The table below gives the band gap, surface energy and work function of 13 films that contain antimony. All values were obtained from r2SCAN calculations carried out in VASP.

\begin{tabular}{lrrrrr}
\hline
crystal & crystal structure & film & band gap (eV) & surface energy (J/m²) & work function (eV) \\
\hline
In3SbTe2(100) & Immm & 8.6 Å & 0.00 & 0.4 & 4.512 \\
AgSbSe(010) & Pnma & 10.7 Å & 0.00 & 0.4 & 4.917 \\
YSb(001) & rock salt & 9.2 Å & 0.00 & 0.6 & 3.841 \\
ThSb(001) & rock salt & 18.9 Å & 0.00 & 0.6 & 3.404 \\
LaPd2Sb2(100) & P4/nmm & 4.6 Å & 0.00 & 0.7 & 4.329 \\
TiSb2(101) & I4/mcm & 8.7 Å & 0.00 & 0.9 & 4.192 \\
RhSb3(110) & Im-3 & 16.3 Å & 0.00 & 1.0 & 4.621 \\
NiSb(11-20) & NiAs type & 5.9 Å & 0.00 & 1.1 & 4.644 \\
RuSb2(010) & Pnnm & 13.3 Å & 0.00 & 1.2 & 4.777 \\
MnRhSb(110) & half-Heusler & 6.4 Å & 0.00 & 1.2 & 4.388 \\
YPtSb(110) & half-Heusler & 13.8 Å & 0.00 & 1.2 & 3.593 \\
Hf2InPt2Sb(110) & I-42d & 8.9 Å & 0.00 & 1.9 & 4.301 \\
TaFeSb(110) & half-Heusler & 8.3 Å & 0.00 & 2.2 & 4.186 \\
\hline
\end{tabular}

The data show no consistent trend linking the work function to the surface energy.